**Calculated maximum gap near the Fermi level, outward shift of the neighbours, defect formation energy and maximum shift of a host atom for point defects in crystals that contain tellurium**

The following 6 point defects in crystals that contain tellurium were calculated with r2SCAN in the unnamed code, and the table reports their maximum gap near the Fermi level, outward shift of the neighbours, defect formation energy and maximum shift of a host atom.

```
crystal     crystal structure                                             defect  max. gap near the Fermi level (eV)  mean outward shift of neighbours (Å)  defect formation energy (eV)  max. shift of a host atom (Å)
ZnBeTeSe                 Pmm2                Be-on-Te antisite, cell of 32 atoms                               1.249                                −0.236                         4.446                          0.662
Sn4TeS7                     –  Sn vacancy (next to 6 S), sheet, cell of 35 atoms                               1.033                                −0.249                         4.127                          0.842
Pb2TeSe                  C2/m         Se vacancy (site 1 of 2), cell of 35 atoms                               0.340                                −0.018                         2.636                          0.306
SnPb4TeSe4                 Cm         Pb vacancy (site 4 of 4), cell of 29 atoms                               0.820                                 0.138                         1.793                          0.276
Pb2TeO5                  C2/m  Te-on-Pb antisite (site 2 of 2), cell of 32 atoms                               1.939                                −0.136                         0.348                          1.149
Ge3SnTe3Se                 Pm  Se-on-Te antisite (site 1 of 3), cell of 32 atoms                               0.466                                −0.107                        −0.174                          0.150
```

The maximum shifts of a host atom and maximum gaps near the Fermi level broadly follow each other: where the maximum shift of a host atom is larger, the maximum gap near the Fermi level is mostly larger too. A case that does not fit is the comparison of the Sn vacancy in Sn4TeS7 (maximum shift of a host atom 0.842 Å, maximum gap near the Fermi level 1.033 eV) with the Be-on-Te antisite in ZnBeTeSe (maximum shift of a host atom 0.662 Å, maximum gap near the Fermi level 1.249 eV), where the larger maximum shift of a host atom is accompanied by a smaller maximum gap near the Fermi level. Among the crystals listed, the Te-on-Pb antisite in Pb2TeO5 has the largest maximum gap near the Fermi level, at 1.939 eV, while the Se vacancy in Pb2TeSe has the smallest, at 0.340 eV. The defect energies are for neutral defects, with atoms exchanged with the pure elements.